### Crystals that contain gallium and their formation energy, density, density of states near the Fermi level and mean nearest-neighbour distance

The table lists 8 crystals that contain gallium. For each, it gives the formation energy, density, density of states near the Fermi level and mean nearest-neighbour distance. All values were calculated with PBEsol in Quantum ESPRESSO 7.5.

| crystal | formation energy (eV/atom) | density (g/cm³) | DOS within 0.2 eV of the Fermi level (states/eV per atom) | mean nearest-neighbour distance (Å) |
|---|---|---|---|---|
| Ti4AlGa3 (Pmmm) | -0.4997 | 5.8 | 0.764 | 2.768 |
| Ga2IrRu (Heusler) | -0.4247 | 13.3 | 0.321 | 2.596 |
| Ga3Ni5 (Cmmm) | -0.4076 | 9.1 | 0.468 | 2.435 |
| CsGaRe2O6 (P4/mmm) | -1.3684 | 8.4 | 0.567 | 1.985 |
| GaIn3As2N2 (P3m1) | 0.0189 | 6.2 | 0.116 | 2.261 |
| AlGa3As2N2 (Cm) | -0.1798 | 5.2 | 0.142 | 2.073 |
| Al2Ga2Sb3N (P-4m2) | 0.1007 | 5.0 | 0.215 | 2.444 |
| Ti2GaB (P6_3/mmc) | -0.4458 | 5.1 | 0.659 | 2.340 |

A higher density of states near the Fermi level mostly goes with a lower formation energy. The link is not strict. An exception is Ti4AlGa3 compared with CsGaRe2O6. Its density of states near the Fermi level is higher: 0.764 states/eV per atom versus 0.567 states/eV per atom. Its formation energy is higher: -0.4997 eV/atom versus -1.3684 eV/atom. Split the table into two groups. The 3 crystals that contain nitrogen have a mean formation energy of -0.0201 eV/atom. The rest average -0.6292 eV/atom.